# Mean nearest-neighbour distance, formation energy and density of crystals of space group Fm-3m

The table lists mean nearest-neighbour distance, formation energy and density for 13 crystals of space group Fm-3m, calculated with MACE-MPA-0 in MACE 0.3.16. The mean atomic mass follows directly from the composition and was not calculated.

```json
[
  {"crystal": "K3SbCl6", "mean atomic mass (u)": 45.18, "mean nearest-neighbour distance (Å)": 2.9555, "formation energy (eV/atom)": -1.6001, "density (g/cm³)": 2.090},
  {"crystal": "FeW3", "mean atomic mass (u)": 151.84, "mean nearest-neighbour distance (Å)": 2.6918, "formation energy (eV/atom)": 0.1622, "density (g/cm³)": 16.793},
  {"crystal": "CrMo3", "mean atomic mass (u)": 84.96, "mean nearest-neighbour distance (Å)": 2.6719, "formation energy (eV/atom)": 0.0627, "density (g/cm³)": 9.608},
  {"crystal": "Fe3Rh", "mean atomic mass (u)": 67.61, "mean nearest-neighbour distance (Å)": 2.5537, "formation energy (eV/atom)": 0.0037, "density (g/cm³)": 8.758},
  {"crystal": "V3Cr", "mean atomic mass (u)": 51.21, "mean nearest-neighbour distance (Å)": 2.5534, "formation energy (eV/atom)": -0.0366, "density (g/cm³)": 6.635},
  {"crystal": "Mn3Ge", "mean atomic mass (u)": 59.36, "mean nearest-neighbour distance (Å)": 2.4990, "formation energy (eV/atom)": -0.0876, "density (g/cm³)": 8.205},
  {"crystal": "Ca2ZrPbO6", "mean atomic mass (u)": 47.46, "mean nearest-neighbour distance (Å)": 2.2606, "formation energy (eV/atom)": -2.4257, "density (g/cm³)": 5.288},
  {"crystal": "ZrHfPb2O6", "mean atomic mass (u)": 78.01, "mean nearest-neighbour distance (Å)": 2.2548, "formation energy (eV/atom)": -2.6228, "density (g/cm³)": 8.854},
  {"crystal": "HfSnPb2O6", "mean atomic mass (u)": 80.76, "mean nearest-neighbour distance (Å)": 2.2394, "formation energy (eV/atom)": -2.1165, "density (g/cm³)": 9.473},
  {"crystal": "Sr2NbInO6", "mean atomic mass (u)": 47.90, "mean nearest-neighbour distance (Å)": 2.2013, "formation energy (eV/atom)": -2.6862, "density (g/cm³)": 5.592},
  {"crystal": "ScPb2SbO6", "mean atomic mass (u)": 67.71, "mean nearest-neighbour distance (Å)": 2.1909, "formation energy (eV/atom)": -2.0071, "density (g/cm³)": 8.159},
  {"crystal": "BaCaTi2O6", "mean atomic mass (u)": 36.91, "mean nearest-neighbour distance (Å)": 2.1466, "formation energy (eV/atom)": -3.2099, "density (g/cm³)": 4.918},
  {"crystal": "Mn6AlGaC2", "mean atomic mass (u)": 45.04, "mean nearest-neighbour distance (Å)": 2.0859, "formation energy (eV/atom)": -0.2236, "density (g/cm³)": 6.539}
]
```

The largest mean nearest-neighbour distance belongs to K3SbCl6 (2.9555 Å), the smallest to Mn6AlGaC2 (2.0859 Å). Where the mean nearest-neighbour distance is larger, the formation energy is usually higher too. An exception: ZrHfPb2O6 has a larger mean nearest-neighbour distance than Mn6AlGaC2 (2.2548 Å against 2.0859 Å), while its formation energy is lower (-2.6228 eV/atom against -0.2236 eV/atom).